Calculations with vdW-DF2 in SIESTA gave the maximum atomic spin moment and degree of spin polarisation near the Fermi level listed here. The table holds 8 crystals that contain cobalt. The structures used here come from an earlier relaxation with PBEsol. Unlike the other columns, the mean atomic mass is not computed. The formula gives it.

| crystal | structure | max. spin moment of an atom (μB) | degree of spin polarisation (%) | mean atomic mass (u) |
|---|---|---|---|---|
| Co4Ni | C2/m | 1.609 | 74 | 59 |
| FeCo3 | P4/mmm | 2.444 | 65 | 58 |
| Co3Cu3Bi2 | Amm2 | 1.457 | 63 | 98 |
| Co5Cu | P-62m | 1.595 | 61 | 60 |
| Fe3CoNiPt | Pm | 2.726 | 51 | 80 |
| CoRh | NiAs type | 1.801 | 32 | 81 |
| MnFe2Co5Pt2 | P4mm | 2.749 | 21 | 85 |
| MnCoNiPt | Pmmm | 2.918 | 18 | 92 |

Sort the crystals by degree of spin polarisation near the Fermi level. The maximum atomic spin moment then mostly falls along the list. So a higher degree of spin polarisation near the Fermi level tends to go with a smaller maximum atomic spin moment. Co4Ni and Co3Cu3Bi2 are one exception. The degree of spin polarisation near the Fermi level of Co4Ni is higher (74 % against 63 %). But its maximum atomic spin moment is larger (1.609 μB against 1.457 μB). MnCoNiPt has the largest maximum atomic spin moment, at 2.918 μB. Co3Cu3Bi2 has the smallest, at 1.457 μB.